In the table that follows, 12 sheets that contain bismuth are listed together with their mean nearest-neighbour distance and minimum direct gap. These values were not measured but calculated, with PBEsol in VASP.

```
crystal        mean nearest-neighbour distance (Å)  minimum direct gap (eV)
AgBiSb2Se6                                   2.599                     0.49
InBiBr6                                      2.713                     3.01
Bi3SbS6                                      2.710                     1.16
Ga2BiSbTe3Se3                                2.608                     0.70
BiAsTe2Se                                    2.841                     0.86
Bi4Se5O                                      2.699                     1.31
ScBiTe3                                      2.832                     0.58
BiSbBr6                                      2.817                     2.63
MgBi2Se4                                     2.764                     1.46
InBi2Sb3Te9                                  2.995                     0.82
InBi2Sb3Se9                                  2.793                     0.91
InBi2Sb3S9                                   2.661                     0.99
```

Among the crystals of the table, InBi2Sb3Te9 had the largest mean nearest-neighbour distance, at 2.995 Å, and AgBiSb2Se6 the smallest, at 2.599 Å. Across these crystals, the minimum direct gap did not follow the mean nearest-neighbour distance in any recognisable way. For InBiBr6 and Bi3SbS6, the mean nearest-neighbour distance was almost the same (2.713 Å and 2.710 Å), while the minimum direct gap was not (3.01 eV and 1.16 eV).